# Volume per atom and net spin moment per atom of crystals that contain fluorine

For 12 crystals that contain fluorine I give here the volume per atom and net spin moment per atom. The values come from my own calculations with PBE+U, run in VASP.

```
crystal,structure,volume per atom (Å³),net moment per atom (μB)
VMn3O4F3,R3,21.08,0.000
Cs2KCrF6,Fm-3m,19.34,0.300
CsTiFeF6,Imma,17.25,0.556
RbMnF5,Pmc2_1,16.65,0.429
BaFeF4,Cmc2_1,15.99,0.000
In2NiF5,Cmcm,14.93,0.000
Sr3CoO4F,I4/mcm,14.91,0.000
K3Fe2NiF9,P4/mmm,14.30,0.400
Na6Ti2MnF18,P-3m1,14.07,0.111
Sr3Ni2O5F2,I4/mmm,13.46,0.167
Na2ZnFeF7,Ima2,13.41,0.000
Mg2NiF6,P4_2/mnm,11.35,0.222
```

Sorting the crystals by net spin moment per atom brings no clear order into their volume per atom.